Films with (010) faces that contain germanium, calculated mean nearest-neighbour distance and surface energy

Below are the mean nearest-neighbour distance and surface energy of 15 films with (010) faces that contain germanium, as calculated using PET-OMAD-S in UPET 0.3.1.

| crystal | crystal structure | film | mean nearest-neighbour distance (Å) | surface energy (J/m²) |
|---|---|---|---|---|
| Si4GeC(010) | Imm2 | 3.6 Å | 2.182 | 1.08 |
| Si4GeC3(010) | Cm | 6.4 Å | 1.898 | 1.28 |
| SiGeN2O(010) | Cm | 9.0 Å | 1.692 | 1.90 |
| Ba2Si3Ge(010) | Imm2 | 4.7 Å | 2.661 | 0.64 |
| ScZrGa2Ge2(010) | Amm2 | 9.7 Å | 2.736 | 1.34 |
| PtGe(010) | Pnma | 5.6 Å | 2.466 | 1.37 |
| Pt2SiGe(010) | P2_1/m | 5.5 Å | 2.407 | 1.49 |
| SiGe2Pb(010) | Cm | 8.4 Å | 2.491 | 0.80 |
| W2MoSi5Ge(010) | Cm | 9.1 Å | 2.537 | 2.09 |
| Ge5Te3S2(010) | Cm | 6.0 Å | 2.529 | 0.48 |
| PtGe2(010) | Pnnm | 12.4 Å | 2.474 | 1.23 |
| Sc2GeTe3Se(010) | Imm2 | 8.8 Å | 2.695 | 0.36 |
| TiSiGe(010) | Fdd2 | 6.5 Å | 2.549 | 1.87 |
| W2Si3Ge(010) | Amm2 | 9.1 Å | 2.541 | 2.07 |
| Ge2N2O(010) | Cmc2_1 | 11.7 Å | 1.775 | 1.56 |

Of the crystals listed, W2MoSi5Ge(010) has the highest surface energy (2.09 J/m²) and Sc2GeTe3Se(010) the lowest (0.36 J/m²). For this set of crystals, knowing the mean nearest-neighbour distance gives little guide to the surface energy. A similar mean nearest-neighbour distance does not guarantee a similar surface energy. Ge5Te3S2(010) (2.529 Å) and W2Si3Ge(010) (2.541 Å) have surface energies of 0.48 J/m² and 2.07 J/m² respectively.